## Crystals of four elements: Poisson's ratio, transverse speed of sound and formation energy

Each row of the table is one of 13 crystals of four elements. The columns give the Poisson's ratio, transverse speed of sound and formation energy from PET-MAD-S 1.6 calculations. UPET 0.3.1 was used for all of them.

```
crystal      structure  Poisson's ratio  transverse speed of sound (km/s)  formation energy (eV/atom)
Y6AlGaC2         Fm-3m           0.1998                             3.722                      −0.610
Si9GePb2C12       P3m1           0.2012                             5.271                       0.159
HfTi4CN4          Imm2           0.2377                             4.680                      −1.813
NbMo3C2N2           Pm           0.2447                             4.619                      −0.403
TaNbAsP             Pm           0.2466                             3.248                      −0.891
Mg4SiGe3N8          P1           0.2491                             4.862                      −0.922
HfTiCN            P3m1           0.2502                             3.837                      −1.362
Ca3Ag3BiP2         P-6           0.2547                             2.400                      −0.760
Cs2ScAgCl6      P4/mmm           0.2635                             1.889                      −2.052
Al3GaIn2N6        P3m1           0.2849                             4.138                      −0.881
Be2InCuS4        I-42m           0.2920                             3.241                      −0.922
La3GaIn2Pt3       Amm2           0.3131                             1.846                      −1.109
ZnHg3Se2S2          Pm           0.3629                             1.507                      −0.396
```

Si9GePb2C12 has the highest formation energy here, 0.159 eV/atom. Cs2ScAgCl6 has the lowest, −2.052 eV/atom. In this table, knowing the formation energy of a crystal tells us little about its Poisson's ratio. NbMo3C2N2 and ZnHg3Se2S2 have nearly the same formation energy: −0.403 eV/atom and −0.396 eV/atom. Their Poisson's ratio differs clearly: 0.2447 against 0.3629.